# Distance to the site's neighbours and substitution energy for copper-doped crystals

Calculations with PET-OMat-S in UPET 0.3.1 supplied the distance to the site's neighbours and substitution energy shown here for 13 copper-doped crystals.

| crystal | crystal structure | defect | mean distance to neighbours (Å) | substitution energy (eV) |
|---|---|---|---|---|
| Li6ZnCd | R-3m | Cu-doped, cell of 32 atoms | 2.8944 | 0.00 |
| NiTe | NiAs type | Cu-doped, +0.5% biaxial strain in the (0001) plane, cell of 32 atoms | 2.7048 | 0.37 |
| MnS | R-3m | Cu-doped, cell of 28 atoms | 2.4987 | 0.66 |
| FeCoB | Fmmm | Cu-doped, cell of 36 atoms | 2.4931 | 0.99 |
| LaGa2PtIr | Cmme | Cu-doped, cell of 30 atoms | 2.4915 | 1.49 |
| CoP | Pnma | Cu-doped, cell of 32 atoms | 2.4889 | 1.86 |
| Ga2FeS4 | – | Cu-doped, sheet, cell of 28 atoms | 2.4468 | −0.63 |
| LiFeP | P4/nmm | Cu-doped, cell of 24 atoms | 2.3155 | 0.94 |
| LaNiBN | P4/nmm | Cu-doped, cell of 32 atoms | 2.2424 | 0.72 |
| CdSO4 | Pmn2_1 | Cu-doped, cell of 24 atoms | 2.2390 | 2.35 |
| Fe2CoNi3B6 | Amm2 | Cu-doped, cell of 24 atoms | 2.1902 | 1.22 |
| Sr2NCl | R-3m | Cu-doped, cell of 28 atoms | 2.1345 | 2.89 |
| SrTiO3 | I4/mcm | Cu-doped, cell of 40 atoms | 1.9976 | 9.28 |

Cu-doped Li6ZnCd has the largest distance to the site's neighbours in the table, at 2.8944 Å, and Cu-doped SrTiO3 the smallest, at 1.9976 Å. Sorting by distance to the site's neighbours shows a tendency: the larger the distance to the site's neighbours, the lower the substitution energy, with some departures. Cu-doped LaGa2PtIr and Cu-doped LaNiBN run against this tendency: Cu-doped LaGa2PtIr has the larger distance to the site's neighbours of the two (2.4915 Å against 2.2424 Å), yet its substitution energy is higher (1.49 eV against 0.72 eV). Cu-doped MnS is another exception: its distance to the site's neighbours is larger than that of Cu-doped Ga2FeS4 (2.4987 Å vs. 2.4468 Å), yet its substitution energy is higher (0.66 eV vs. −0.63 eV).